# Density, volume per atom and Fermi velocity across a set of crystals of three elements

This section looks at 15 crystals of three elements. For each of them, the density, volume per atom and Fermi velocity were calculated with rev-vdW-DF2, using VASP.

| crystal | density (g/cm³) | volume per atom (Å³) | mean Fermi velocity (×10⁵ m/s) |
|---|---|---|---|
| AlCuS2 (Amm2) | 3.68 | 17.46 | 8.50 |
| SiPb2C (Pmm2) | 8.04 | 23.45 | 8.41 |
| WMoN2 (Pmm2) | 12.54 | 10.19 | 5.42 |
| ZnGeS2 (P4mm) | 4.01 | 20.95 | 4.86 |
| BSbN2 (R3m) | 6.18 | 10.78 | 4.79 |
| ZnCdSe2 (P4mm) | 5.47 | 25.47 | 4.44 |
| TaSiC2 (R3m) | 7.60 | 12.73 | 3.78 |
| MnGeO2 (P4mm) | 4.86 | 13.64 | 3.59 |
| FeCoSe2 (P-4m2) | 6.32 | 17.91 | 3.45 |
| TiZnNi2 (Heusler) | 7.71 | 12.42 | 3.43 |
| ZrTiC (R3m) | 5.60 | 14.94 | 3.18 |
| CsGaO2 (P4/mmm) | 5.36 | 18.17 | 3.04 |
| Co2SeS (P4mm) | 5.81 | 16.35 | 2.33 |
| CoRu2Sn (Heusler) | 10.87 | 14.50 | 1.92 |
| Fe2PBr (P3m1) | 4.92 | 18.78 | 0.79 |

The density and the Fermi velocity do not seem to be related in any clear way for these crystals.